### Crystals of space group I4_1/a and their calculated volume per atom, band gap and density

The table below contains 10 crystals of space group I4_1/a, together with their volume per atom, band gap and density as calculated in the unnamed code with r2SCAN+D3(BJ). The mean atomic masses are obtained from the formulas, not from the calculations.

| crystal | mean atomic mass (u) | volume per atom (Å³) | band gap (eV) | density (g/cm³) |
|---|---|---|---|---|
| LuBiO4 | 74.66 | 12.6 | 1.16 | 9.86 |
| GeSnS4 | 53.26 | 24.1 | 1.42 | 3.67 |
| SiGeS4 | 38.16 | 21.5 | 1.46 | 2.95 |
| BaWS4 | 74.90 | 28.2 | 1.75 | 4.41 |
| ScVO4 | 26.65 | 10.3 | 2.78 | 4.29 |
| LuSbO4 | 60.12 | 12.0 | 3.08 | 8.34 |
| YVO4 | 33.97 | 11.7 | 3.18 | 4.83 |
| ZrSnO4 | 45.66 | 11.4 | 4.01 | 6.67 |
| LuNbO4 | 55.31 | 11.8 | 4.22 | 7.81 |
| SiGeO4 | 27.45 | 10.9 | 4.23 | 4.17 |

Among these crystals, the volume per atom of BaWS4 is the largest, at 28.2 Å³. That of ScVO4 is the smallest, at 10.3 Å³. As a general tendency, the mean atomic mass is higher where the volume per atom is larger. The tendency does not hold for every pair. For SiGeS4, the volume per atom is larger than for LuNbO4 (21.5 Å³ and 11.8 Å³), but the mean atomic mass is lower (38.16 u and 55.31 u). Separating the 3 crystals that contain sulfur from the rest gives a mean volume per atom of 24.6 Å³ for the former and 11.5 Å³ for the latter. Although the volume per atom of YVO4 (11.7 Å³) is close to that of LuNbO4 (11.8 Å³), their mean atomic mass differs clearly: 33.97 u against 55.31 u.